The table lists the density of states near the Fermi level and work function of 7 films that contain nitrogen, calculated with vdW-DF in SIESTA 5.4.2. Input structures were relaxed with PBE in a separate step.

```json
[
  {"crystal": "Al5As2N3(100)", "crystal structure": "I-4m2", "film": "5.3 Å", "DOS within 0.2 eV of the Fermi level (states/eV per atom)": 0.1, "work function (eV)": 4.09},
  {"crystal": "ZrN(001)", "crystal structure": "rock salt", "film": "11.5 Å", "DOS within 0.2 eV of the Fermi level (states/eV per atom)": 0.3, "work function (eV)": 2.20},
  {"crystal": "ZrHfCN(11-20)", "crystal structure": "R3m", "film": "9.8 Å", "DOS within 0.2 eV of the Fermi level (states/eV per atom)": 0.4, "work function (eV)": 2.93},
  {"crystal": "TaMoN2(10-10)", "crystal structure": "P-3m1", "film": "10.0 Å", "DOS within 0.2 eV of the Fermi level (states/eV per atom)": 0.4, "work function (eV)": 4.05},
  {"crystal": "Ti2CN(11-20)", "crystal structure": "R-3m", "film": "9.1 Å", "DOS within 0.2 eV of the Fermi level (states/eV per atom)": 0.5, "work function (eV)": 3.41},
  {"crystal": "NbN(11-20)", "crystal structure": "WC type", "film": "8.9 Å", "DOS within 0.2 eV of the Fermi level (states/eV per atom)": 0.6, "work function (eV)": 3.75},
  {"crystal": "TaWN2(100)", "crystal structure": "Imm2", "film": "4.4 Å", "DOS within 0.2 eV of the Fermi level (states/eV per atom)": 0.8, "work function (eV)": 3.89}
]
```

The density of states near the Fermi level ranges from 0.1 states/eV per atom for Al5As2N3(100) to 0.8 states/eV per atom for TaWN2(100). The data give no consistent trend linking work function to density of states near the Fermi level.